For 10 films that contain oxygen, the electron affinity, ionisation energy and minimum direct gap were calculated with MS2, using VASP 6.6.1, and are summarised in the table. Relaxation of the structures had been carried out beforehand with PBEsol.

```
crystal        crystal structure                     film  electron affinity (eV)  ionisation energy (eV)  minimum direct gap (eV)
SiGeO4(010)                 Cmmm                   12.3 Å                   5.363                   8.002                     2.68
RbTcO4(001)               I4_1/a                   13.1 Å                   3.875                   7.654                     3.78
ZrO2(100)                      –    8 Å, O at the surface                   3.527                   7.442                     3.91
ZrHfO4(010)               P2_1/m                    3.4 Å                   2.769                   7.372                     4.60
AlGaO3(11-20)                R-3                    9.8 Å                   4.637                   7.226                     2.59
HfSiO4(010)                 Cmmm                   16.3 Å                   5.588                   7.223                     1.63
Zr3Se2O4(100)                  –   8 Å, Se at the surface                   4.560                   6.678                     2.28
WPbO4(001)                I4_1/a                    6.0 Å                   3.471                   6.162                     2.79
ZnO(001)               rock salt                    4.3 Å                   4.357                   5.260                     2.42
MgZnO2(001)                    –  11 Å, Zn at the surface                   2.989                   4.466                     3.04
```

A larger electron affinity mostly goes with a smaller minimum direct gap. The tendency does not hold for SiGeO4(010) compared with Zr3Se2O4(100). With electron affinity values of 5.363 eV and 4.560 eV, their minimum direct gaps are 2.68 eV and 2.28 eV, so the minimum direct gap of SiGeO4(010) is larger. Of the crystals listed, HfSiO4(010) has the largest electron affinity, at 5.588 eV, and ZrHfO4(010) the smallest, at 2.769 eV.